**Defect formation energy and density of states near the Fermi level of point defects in crystals that contain niobium**

We worked through 9 point defects in crystals that contain niobium in VASP, computing the defect formation energy and density of states near the Fermi level of each with r2SCAN, and the results went into the table below.

| crystal | crystal structure | defect | defect formation energy (eV) | DOS within 0.4 eV of the Fermi level (states/eV per atom) |
|---|---|---|---|---|
| Ti5Nb | P6/mmm | Ti-on-Nb antisite, cell of 36 atoms | -0.019 | 1.14 |
| Nb2CN | Imm2 | N-on-C antisite, cell of 32 atoms | -2.221 | 0.45 |
| TaNbN | P31m | N interstitial, cell of 28 atoms | -1.409 | 0.42 |
| NbC | rock salt | C vacancy, cell of 53 atoms | -1.192 | 0.38 |
| NbMoN2 | Pmm2 | Nb-on-Mo antisite, cell of 32 atoms | -1.860 | 0.36 |
| HfTaNb4N6 | Amm2 | N vacancy (next to 5 Nb and 1 Ta), cell of 23 atoms | 3.030 | 0.31 |
| Nb5C2N3 | Cm | C interstitial, cell of 31 atoms | 1.889 | 0.26 |
| Hf2TaNbC4 | C2/m | Hf vacancy (site 1 of 3), cell of 31 atoms | 6.594 | 0.21 |
| Ti2NbWO8 | Pm | Ti vacancy (site 1 of 2), cell of 23 atoms | 5.331 | 0.14 |

On the whole, density of states near the Fermi level and defect formation energy pulled in opposite directions here. Where the density of states near the Fermi level was higher, the defect formation energy was mostly lower. Take the Ti-on-Nb antisite in Ti5Nb and the Nb-on-Mo antisite in NbMoN2. The Ti-on-Nb antisite in Ti5Nb had a higher density of states near the Fermi level (1.14 states/eV per atom vs. 0.36 states/eV per atom) but a higher defect formation energy (-0.019 eV vs. -1.860 eV), which went against the trend.